Calculated density, formation energy and volume per atom of crystals that contain gallium

The density, formation energy and volume per atom of 9 crystals that contain gallium were computed with PBE in Quantum ESPRESSO 7.5. The table collects the results. The mean atomic mass needs no calculation. It follows from the formula.

| crystal | density (g/cm³) | formation energy (eV/atom) | mean atomic mass (u) | volume per atom (Å³) |
|---|---|---|---|---|
| GaIn3Sb4 (P-43m) | 5.389 | -0.13 | 113 | 34.712 |
| Ga2SbAs (P-4m2) | 5.202 | -0.23 | 84 | 26.825 |
| Ga2CdSe4 (I-4) | 5.012 | -0.62 | 81 | 26.870 |
| AlGaSbAs (R3m) | 4.571 | -0.27 | 73 | 26.645 |
| Zn3AlGa2Tl3O12 (Cm) | 7.345 | -1.39 | 56 | 12.570 |
| LuAlGaN3 (Imm2) | 8.167 | -0.93 | 52 | 10.630 |
| ScGa2BiO6 (R3) | 6.883 | -2.01 | 49 | 11.807 |
| AlGa7N8 (F-43m) | 5.599 | -0.57 | 39 | 11.623 |
| Sc2GaInO6 (P-6m2) | 4.998 | -2.53 | 37 | 12.306 |

Of all entries, GaIn3Sb4 has the largest volume per atom (34.712 Å³). LuAlGaN3 has the smallest (10.630 Å³). Crystals with a higher mean atomic mass mostly have a larger volume per atom as well. LuAlGaN3 and Sc2GaInO6 go against this tendency. The mean atomic mass of LuAlGaN3 is higher (52 u against 37 u), yet its volume per atom is smaller (10.630 Å³ against 12.306 Å³). Crystals that contain antimony (3 of them) have a mean volume per atom of 29.394 Å³, compared with 14.301 Å³ for the others.

Measured volumes are usually slightly smaller than those from PBE, so the calculated densities are slightly too low.